Point defects in crystals that contain antimony and their calculated defect formation energy and maximum shift of a host atom

For 9 point defects in crystals that contain antimony, the table gives the defect formation energy and maximum shift of a host atom. These are calculated values, obtained with PBEsol in the unnamed plane-wave code.

| crystal | crystal structure | defect | defect formation energy (eV) | max. shift of a host atom (Å) |
|---|---|---|---|---|
| InAlSb2 | R3m | In vacancy, cell of 27 atoms | 2.089 | 0.6 |
| Ge2BiSbTe5 | Cm | Bi vacancy, cell of 35 atoms | 1.289 | 0.5 |
| Sr3Zn4Sb4 | Immm | Zn vacancy, cell of 32 atoms | -0.534 | 0.5 |
| CsMnSb | P4/nmm | B interstitial, cell of 25 atoms | 1.357 | 0.5 |
| Al3SbAsP | Cm | Al-on-Sb antisite, cell of 54 atoms | 2.340 | 0.4 |
| Al3GaSbN3 | – | Sb vacancy, sheet, cell of 31 atoms | 0.394 | 0.3 |
| Al3In5Sb6P2 | Pm | F interstitial, cell of 33 atoms | -2.696 | 0.2 |
| Ge2BiSb3Te8 | P1 | Bi-on-Sb antisite (next to 3 Sb and 3 Te), cell of 28 atoms | -0.076 | 0.1 |
| Ca3Ag3SbAs2 | P-62m | Ag-on-As antisite, cell of 27 atoms | 2.693 | 0.1 |

The defect formation energy is highest for the Ag-on-As antisite in Ca3Ag3SbAs2, at 2.693 eV, and lowest for the F interstitial in Al3In5Sb6P2, at -2.696 eV. If we sort the crystals by defect formation energy, their maximum shift of a host atom follows no clear pattern. We consider neutral defects only, with energies for atoms exchanged with the pure elements.